**Computed band gaps for a set of crystals of space group Cm**

The band gaps in this table belong to 12 crystals of space group Cm and result from calculations with rSCAN in Quantum ESPRESSO 7.5. You start from structures that were already relaxed with r2SCAN. Unlike the other columns, the mean atomic mass comes from the chemical formula, not from a calculation.

```
crystal      mean atomic mass (u)  band gap (eV)
Sc2TaNbO8                    41.0            3.6
NbVO5                        32.0            2.1
Mg3Zn2CdO6                   34.3            2.0
Cs3P2Br7Cl2                  77.9            2.0
CrW3O12                      49.7            1.4
W3MoO12                      52.5            1.3
MgZnCdO3                     41.7            1.2
YScB2N4                      26.4            0.9
Zn5CdO6                      44.6            0.9
Ti2CN                        30.4            0.0
TiWN                         81.9            0.0
TaNb4N5                      62.3            0.0
```

- Sc2TaNbO8 (41.0 u) and MgZnCdO3 (41.7 u) hardly differ in mean atomic mass. Their band gap values, 3.6 eV and 1.2 eV, differ clearly.
- The mean atomic mass and the band gap show no clear relation in this table.
- The mean band gap is 0.2 eV for the 4 crystals that contain nitrogen and 1.8 eV for the rest.